Crystals of three elements and their computed volume per atom, density and shear modulus

For 11 crystals of three elements I ran PET-OMat-S calculations in UPET 0.3.1. The table shows the resulting volume per atom, density and shear modulus.

```json
[
  {"crystal": "LiAlS2", "structure": "R3m", "volume per atom (Å³)": 20.117, "density (g/cm³)": 2.02, "shear modulus (GPa)": 19.6},
  {"crystal": "Si6SnC", "structure": "Cm", "volume per atom (Å³)": 18.766, "density (g/cm³)": 3.31, "shear modulus (GPa)": 52.8},
  {"crystal": "KZnF3", "structure": "cubic perovskite", "volume per atom (Å³)": 14.094, "density (g/cm³)": 3.81, "shear modulus (GPa)": 32.4},
  {"crystal": "Zn6Se5S", "structure": "P31m", "volume per atom (Å³)": 23.037, "density (g/cm³)": 4.92, "shear modulus (GPa)": 27.4},
  {"crystal": "VMnSi2", "structure": "P2_1", "volume per atom (Å³)": 12.441, "density (g/cm³)": 5.41, "shear modulus (GPa)": 101.0},
  {"crystal": "FeSiGe", "structure": "Cmmm", "volume per atom (Å³)": 13.487, "density (g/cm³)": 6.43, "shear modulus (GPa)": 80.4},
  {"crystal": "Y2CoAg", "structure": "P4/mmm", "volume per atom (Å³)": 21.450, "density (g/cm³)": 6.67, "shear modulus (GPa)": 31.7},
  {"crystal": "FeCoB2", "structure": "Imma", "volume per atom (Å³)": 7.880, "density (g/cm³)": 7.19, "shear modulus (GPa)": 140.7},
  {"crystal": "Fe3Ge2Pb", "structure": "P6/mmm", "volume per atom (Å³)": 15.855, "density (g/cm³)": 9.08, "shear modulus (GPa)": 62.2},
  {"crystal": "CoPtSi2", "structure": "P4mm", "volume per atom (Å³)": 13.070, "density (g/cm³)": 9.85, "shear modulus (GPa)": 67.7},
  {"crystal": "Ta2NbN3", "structure": "P-6m2", "volume per atom (Å³)": 10.986, "density (g/cm³)": 12.52, "shear modulus (GPa)": 179.3}
]
```

The shear modulus ranges from 19.6 GPa for LiAlS2 up to 179.3 GPa for Ta2NbN3. Crystals with a higher shear modulus mostly have a smaller volume per atom, though not in every case. One case that doesn't fit is Si6SnC compared with KZnF3. The shear modulus of Si6SnC is 52.8 GPa and that of KZnF3 is 32.4 GPa, but the volume per atom of Si6SnC (18.766 Å³) is larger than the 14.094 Å³ of KZnF3.